Calculated density of states near the Fermi level and mean nearest-neighbour distance of films that contain molybdenum

Calculations with PBE in the unnamed code were carried out for 7 films that contain molybdenum. The table gives the resulting density of states near the Fermi level and mean nearest-neighbour distance.

```
crystal          crystal structure                     film  DOS within 0.2 eV of the Fermi level (states/eV per atom)  mean nearest-neighbour distance (Å)
MoN(10-10)                P6_3/mmc                    9.9 Å                                                       0.50                                2.129
NbMo5(100)                       –   8 Å, Mo at the surface                                                       0.86                                2.588
Ta2Mo3(010)                   Fmmm                    4.6 Å                                                       1.25                                2.607
RuW2Mo4(001)                     –  10 Å, Ru at the surface                                                       0.92                                2.625
Ta4Nb3Mo11(100)                  –   8 Å, Ta at the surface                                                       0.96                                2.639
TaW2Mo4(001)                     –  10 Å, Ta at the surface                                                       0.87                                2.663
NbW2Mo4(001)                     –  10 Å, Nb at the surface                                                       0.86                                2.664
```

The mean nearest-neighbour distance ranges from 2.129 Å for MoN(10-10) to 2.664 Å for NbW2Mo4(001). Within this set, the mean nearest-neighbour distance shows no evident dependence on the density of states near the Fermi level.